The following table summarises electron affinity, ionisation energy and minimum direct gap for 18 films that contain oxygen. The values were computed in VASP at the TASK level. All calculations were performed on structures relaxed with HSE06.

\begin{tabular}{lrrrrr}
\hline
crystal & crystal structure & film & electron affinity (eV) & ionisation energy (eV) & minimum direct gap (eV) \\
\hline
Sr3Al2O6(101) & I4/mmm & 3.7 Å & 0.3 & 4.753 & 4.70 \\
Ba3ZnN2O(110) & P4/mmm & 14.4 Å & 0.6 & 1.881 & 1.28 \\
Sr2SnO4(110) & Cmce & 13.0 Å & 1.2 & 5.266 & 4.13 \\
HfO2(101) & P4\_2/nmc & 14.6 Å & 1.3 & 6.894 & 5.70 \\
ZrGeO4(101) & I4\_1/a & 13.3 Å & 1.4 & 6.198 & 4.83 \\
MgGeO3(10-11) & R-3 & 16.4 Å & 1.5 & 6.044 & 4.53 \\
ScTaO4(110) & P2/c & 11.0 Å & 2.2 & 6.634 & 4.51 \\
GaHO2(010) & Pnma & 7.4 Å & 2.4 & 6.819 & 4.40 \\
GaSiO3(11-20) & P-31m & 9.4 Å & 2.7 & 7.700 & 4.97 \\
NbAlO4(010) & P2\_12\_12 & 4.9 Å & 2.9 & 6.704 & 3.79 \\
ZnMoO4(110) & P2/c & 3.6 Å & 3.6 & 7.859 & 4.33 \\
SrGeTeO6(11-20) & P312 & 10.2 Å & 3.9 & 7.072 & 3.20 \\
TaNO(100) & P2\_1/c & 14.7 Å & 4.4 & 6.879 & 2.47 \\
TiO2(101) & I4\_1/amd & 14.0 Å & 4.4 & 7.752 & 3.79 \\
In2O3(11-20) & R-3c & 11.0 Å & 4.8 & 6.637 & 1.87 \\
ScVO4(001) & I4\_1/a & 13.2 Å & 4.9 & 8.168 & 3.24 \\
SnO2(101) & rutile & 8.0 Å & 5.4 & 7.323 & 1.93 \\
MgNiO3(0001) & R-3 & 9.0 Å & 6.0 & 7.680 & 1.75 \\
\hline
\end{tabular}

Crystals with a higher ionisation energy tend to have a larger electron affinity as well, though not without exceptions. One departure from this is found for GaSiO3(11-20) compared with In2O3(11-20). The ionisation energy is higher for GaSiO3(11-20) (7.700 eV against 6.637 eV), but the electron affinity is smaller (2.7 eV against 4.8 eV). Another exception is given by ZnMoO4(110) and SnO2(101). Although ZnMoO4(110) has a higher ionisation energy than SnO2(101), 7.859 eV versus 7.323 eV, an electron affinity of 3.6 eV is computed for it, which is smaller than the 5.4 eV of SnO2(101).